The electron affinity, band gap and ionisation energy in this table come from AM05 calculations in SIESTA 5.4.2 and cover 6 films that contain tellurium. All structures come from an earlier relaxation with PBE.

| crystal | crystal structure | film | electron affinity (eV) | band gap (eV) | ionisation energy (eV) |
|---|---|---|---|---|---|
| Zn4HgTeSe4(100) | Imm2 | 6.3 Å | 3.905 | 1.5 | 5.4 |
| CdTe(10-10) | wurtzite | 8.1 Å | 3.826 | 1.5 | 5.4 |
| ZnCd2Te3(11-20) | P3m1 | 6.8 Å | 3.562 | 1.7 | 5.3 |
| K2SnTe3(001) | Cmce | 8.8 Å | 3.750 | 1.4 | 5.1 |
| Mg5TeSe3S(100) | Imm2 | 6.4 Å | 3.026 | 2.1 | 5.1 |
| CsVAs2Te7(100) | C2 | 5.3 Å | 4.314 | 0.3 | 4.6 |

The largest band gap in the table belongs to Mg5TeSe3S(100) (2.1 eV), the smallest to CsVAs2Te7(100) (0.3 eV). Sorting by electron affinity puts the crystals roughly, but not exactly, in order of falling band gap. One exception is Zn4HgTeSe4(100): its electron affinity is larger than that of K2SnTe3(001) (3.905 eV against 3.750 eV), yet its band gap is larger (1.5 eV against 1.4 eV).